Films that contain germanium: surface energy, work function and density of states near the Fermi level

We calculate the surface energy, work function and density of states near the Fermi level of 9 films that contain germanium with PBEsol in Quantum ESPRESSO and collect the values in the table below.

| crystal | crystal structure | film | surface energy (J/m²) | work function (eV) | DOS within 0.2 eV of the Fermi level (states/eV per atom) |
|---|---|---|---|---|---|
| GeSb2Te2Se2(10-11) | R-3m | 3.5 Å | 0.43 | 4.792 | 0.45 |
| LaCoAgGe2(100) | I-4m2 | 4.2 Å | 1.17 | 3.945 | 0.72 |
| Pd4SiGe(100) | C2/m | 13.2 Å | 1.12 | 4.607 | 0.28 |
| Nb2GeS(010) | Imm2 | 3.5 Å | 2.10 | 4.671 | 0.85 |
| FeGe(10-10) | P6/mmm | 9.9 Å | 1.79 | 4.521 | 0.67 |
| PtGe(010) | Pnma | 9.2 Å | 1.43 | 4.936 | 0.45 |
| Si3Ge4C(010) | Cm | 7.5 Å | 0.89 | 4.554 | 0.13 |
| Ge3C(11-20) | R3m | 7.2 Å | 0.73 | 4.319 | 0.24 |
| Ru2SiGe(010) | Pmn2_1 | 11.7 Å | 2.21 | 4.787 | 0.64 |

In most pairs of crystals, the one with the higher surface energy also has the higher density of states near the Fermi level. Compare Si3Ge4C(010) with GeSb2Te2Se2(10-11): Si3Ge4C(010) has the higher surface energy (0.89 J/m² versus 0.43 J/m²) but the lower density of states near the Fermi level (0.13 states/eV per atom versus 0.45 states/eV per atom). Nb2GeS(010) has the highest density of states near the Fermi level in the table, 0.85 states/eV per atom, and Si3Ge4C(010) the lowest, 0.13 states/eV per atom.